For 8 crystals that contain mercury, we calculated elastic constant C12, maximum zone-centre phonon frequency without LO shift and minimum optical phonon frequency with r2SCAN+D3(BJ), using GPAW. The results are given in the following table.

```
crystal            C12 (GPa)  max. phonon at Γ, no LO shift (cm⁻¹)  min. optical phonon at Γ (cm⁻¹)
HgI (I4/mmm)           15.23                                182.43                             29.5
HgBr (I4/mmm)          19.63                                205.75                             35.8
NaHgP (P6_3mc)         43.84                                232.79                             22.0
HgCl (I4/mmm)          22.46                                258.67                             38.5
ZnHg2Te2S (P3m1)       39.29                                260.15                             11.7
Zn3HgSe2S2 (P3m1)      52.14                                334.32                             26.6
ZnHgS2 (P6_3mc)        51.80                                344.96                             24.2
Mg3HgSe2S2 (P3m1)      48.31                                375.17                             28.5
```

The elastic constant C12 and the maximum zone-centre phonon frequency without LO shift tend to rise together: a higher elastic constant C12 usually comes with a higher maximum zone-centre phonon frequency without LO shift. An exception is found in Zn3HgSe2S2 and Mg3HgSe2S2. The elastic constant C12 is 52.14 GPa for Zn3HgSe2S2 and 48.31 GPa for Mg3HgSe2S2, so Zn3HgSe2S2 has the higher elastic constant C12, while its maximum zone-centre phonon frequency without LO shift, 334.32 cm⁻¹, is lower than that of Mg3HgSe2S2, 375.17 cm⁻¹. Of all entries, HgI shows the lowest elastic constant C12, 15.23 GPa, and Zn3HgSe2S2 the highest, 52.14 GPa.